### Crystals of space group R3m: band gap and elastic constant C11

Unnamed-code calculations with PBE+D3(BJ) gave the band gap and elastic constant C11 of the 10 crystals of space group R3m set out in the table.

| crystal | band gap (eV) | C11 (GPa) |
|---|---|---|
| MgSiN2 | 1.6 | 310 |
| ZnSiN2 | 0.7 | 328 |
| MoSeS | 0.7 | 209 |
| MoTeSe | 0.6 | 159 |
| KYI2F2 | 0.5 | 35 |
| InTe | 0.2 | 52 |
| BiSbTe2Se | 0.2 | 83 |
| Cd2BiCl | 0.0 | 35 |
| Cd2PCl | 0.0 | 65 |
| Hg2AsBr | 0.0 | 47 |

Taken across the table, the crystals with the higher elastic constant C11 mostly show the larger band gap too. Compare Cd2PCl and KYI2F2. Although Cd2PCl has the higher elastic constant C11 (65 GPa, with 35 GPa for KYI2F2), its band gap is smaller, at 0.0 eV against 0.5 eV.